The table below lists the mean nearest-neighbour distance, minimum direct gap and density I have calculated so far for 9 crystals that contain carbon, using vdW-DF-C09 in SIESTA. Mean atomic masses follow from the formulas alone. They are not output of the calculations.

| crystal | structure | mean nearest-neighbour distance (Å) | minimum direct gap (eV) | density (g/cm³) | mean atomic mass (u) |
|---|---|---|---|---|---|
| Li3SnC2 | Imm2 | 1.955 | 0.67 | 2.648 | 27 |
| SnC | zinc blende | 2.204 | 0.78 | 6.586 | 65 |
| TiSi4C5 | I-4m2 | 1.917 | 1.03 | 3.305 | 22 |
| Si4SnC5 | I-4m2 | 1.937 | 1.17 | 4.175 | 29 |
| Ag2CO3 | P2_1/m | 1.617 | 1.22 | 6.350 | 46 |
| Hf2CN4 | P-3m1 | 1.726 | 2.69 | 8.280 | 61 |
| SiC | P6_3mc | 1.900 | 3.29 | 3.144 | 20 |
| SiC | wurtzite | 1.898 | 3.88 | 3.146 | 20 |
| SiC | zinc blende | 1.901 | 4.49 | 3.147 | 20 |

I see a general tendency for a higher mean atomic mass to go with a higher density. The trend fails for Li3SnC2 and SiC (zinc blende). Li3SnC2 leads in mean atomic mass, 27 u to 20 u, and yet its density of 2.648 g/cm³ is lower than the 3.147 g/cm³ of SiC (zinc blende). Li3SnC2 is less dense than SiC (zinc blende) even though its atoms are heavier. The reason is that they take up more room: the volume per atom is 17.09 Å³ against 10.58 Å³. Since density is the mean atomic mass divided by the volume per atom, this accounts for the difference. The density ranges from 2.648 g/cm³ for Li3SnC2 to 8.280 g/cm³ for Hf2CN4. For the 5 entries that contain silicon, I get a mean density of 3.383 g/cm³. The other crystals give a mean of 5.966 g/cm³.